Change in volume per atom and distance to the site's neighbours in point defects in crystals that contain sulfur

Here are 8 point defects in crystals that contain sulfur, each with its change in volume per atom and distance to the site's neighbours. None of these numbers is measured. They come from PBE+D3(BJ) calculations that I ran in VASP 6.6.1.

```
crystal    crystal structure                      defect  change in volume (%)  mean distance to neighbours (Å)
VWS4                   P-6m2   P-doped, cell of 24 atoms                  -0.9                           2.4225
WMo3Se2S6               P3m1   P-doped, cell of 36 atoms                  -0.5                           2.4135
HfSnS4                  P3m1                     2.78% P                  -0.5                           2.5681
TaWS4                  P-3m1  Nb-doped, cell of 36 atoms                  -0.2                           2.4514
SnSeS                  P-3m1                    12.5% Ta                  -0.1                           2.5502
W4Se5S3                 P3m1  Mo-doped, cell of 36 atoms                   0.0                           2.5223
WMoTe2S2                P3m1                    8.33% Br                   1.2                           2.6512
Mo4SeS7                 P3m1                    14.3% Br                   3.1                           2.6843
```

Mo4SeS7 with 14.3% Br has the largest distance to the site's neighbours here (2.6843 Å), while P-doped WMo3Se2S6 sits at the other end with 2.4135 Å. I see a general tendency for the change in volume per atom to be larger when the distance to the site's neighbours is larger. It is a tendency, not a law. The rule does not hold for HfSnS4 with 2.78% P compared with Mo-doped W4Se5S3. Its distance to the site's neighbours is larger (2.5681 Å versus 2.5223 Å), but its change in volume per atom is smaller (-0.5 % versus 0.0 %). If I separate the 5 crystals that contain tungsten from the others, their mean distance to the site's neighbours comes to 2.4922 Å, compared with 2.6009 Å.